Shear modulus, formation energy, mean nearest-neighbour distance and transverse speed of sound across a set of crystals that contain carbon

Below, 12 crystals that contain carbon are compared by their shear modulus, formation energy, mean nearest-neighbour distance and transverse speed of sound, each calculated with r2SCAN as implemented in the unnamed plane-wave code.

| crystal | shear modulus (GPa) | formation energy (eV/atom) | mean nearest-neighbour distance (Å) | transverse speed of sound (km/s) |
|---|---|---|---|---|
| MoC (WC type) | 255.61 | -0.2167 | 2.193 | 5.43 |
| WMo2C3 (P-6m2) | 266.99 | -0.2213 | 2.194 | 4.93 |
| NbAlC2 (P-6m2) | 133.20 | 0.0345 | 2.181 | 4.89 |
| HfTi2C3 (P-3m1) | 187.82 | -1.0340 | 2.208 | 4.89 |
| LuYB4C4 (P4/m) | 130.11 | -0.5561 | 1.743 | 4.69 |
| ZrHfC2 (P4/mmm) | 183.14 | -1.0997 | 2.338 | 4.37 |
| Ta3NbC4 (Cmmm) | 223.99 | -0.7287 | 2.225 | 4.19 |
| Hf2CN (P4/mmm) | 203.02 | -1.5850 | 2.291 | 3.92 |
| Hf2VCN2 (P3m1) | 173.91 | -1.4216 | 2.172 | 3.91 |
| Ge7C (Pmn2_1) | 58.40 | 0.3378 | 2.236 | 3.28 |
| ZrTa2SiC4 (P3m1) | 64.80 | -0.1407 | 2.013 | 2.84 |
| SiGe6Sn4C (Cm) | 43.59 | 0.2521 | 2.313 | 2.82 |

Of all entries, WMo2C3 shows the highest shear modulus, 266.99 GPa, and SiGe6Sn4C the lowest, 43.59 GPa. There is a general trend for the transverse speed of sound to be higher where the shear modulus is higher. Hf2CN does not fit this tendency: its shear modulus is higher than that of NbAlC2 (203.02 GPa against 133.20 GPa), yet its transverse speed of sound is lower (3.92 km/s against 4.89 km/s).